We look at 19 carbon vacancies. Their outward shift of the neighbours and defect formation energy were calculated with PBEsol. The code was VASP.

| crystal | crystal structure | defect | mean outward shift of neighbours (Å) | defect formation energy (eV) |
|---|---|---|---|---|
| B4C | R-3m | C vacancy (2-fold site), cell of 29 atoms | 0.249 | 0.47 |
| Hf2Ti4C3N3 | Cm | C vacancy (next to 1 Hf and 5 Ti), cell of 35 atoms | 0.112 | 0.81 |
| Hf3MoC4 | R-3m | C vacancy (next to 3 Hf and 3 Mo), cell of 31 atoms | 0.090 | 0.20 |
| HfC | rock salt | C vacancy, cell of 31 atoms | 0.075 | 1.40 |
| ZrHfC2 | P4/nmm | C vacancy (next to 5 Hf and 1 Zr), cell of 31 atoms | 0.073 | 1.41 |
| Ti3NbAl2C2 | P3m1 | C vacancy (next to 6 Ti), cell of 31 atoms | 0.063 | 3.07 |
| MoSi4C5 | R3m | C vacancy (site 4 of 5), cell of 39 atoms | 0.047 | 3.45 |
| Ta4NbC5 | R-3m | C vacancy (site 1 of 3), cell of 39 atoms | 0.045 | 0.50 |
| WMoSiC | P3m1 | C vacancy, cell of 35 atoms | 0.042 | 1.77 |
| Zr4CN | Cmmm | C vacancy, cell of 23 atoms | 0.033 | 2.44 |
| Ta2C | CdI2 type | C vacancy, −1.5% biaxial strain in the (0001) plane, cell of 26 atoms | 0.026 | 2.96 |
| WSiC2 | R3m | C vacancy (4-fold site), cell of 27 atoms | 0.021 | 0.26 |
| WC | WC type | C vacancy, cell of 35 atoms | 0.017 | 2.82 |
| TaNbCN | R3m | C vacancy, cell of 27 atoms | −0.024 | 1.03 |
| Nb2CS | P6_3/mmc | C vacancy, cell of 31 atoms | −0.029 | 1.15 |
| TiSi5C6 | P3m1 | C vacancy (site 1 of 6), cell of 47 atoms | −0.038 | 2.15 |
| MgCO3 | R-3c | C vacancy, cell of 29 atoms | −0.058 | 10.27 |
| Nb2CO | R-3m | C vacancy, cell of 27 atoms | −0.107 | 0.88 |
| Si4GeC | P3m1 | C vacancy, cell of 23 atoms | −0.219 | −1.16 |

The C vacancy in B4C has the largest outward shift of the neighbours, at 0.249 Å. The C vacancy in Si4GeC has the smallest, at −0.219 Å. Outward shift of the neighbours does not tell us much about defect formation energy here. There is no clear pattern.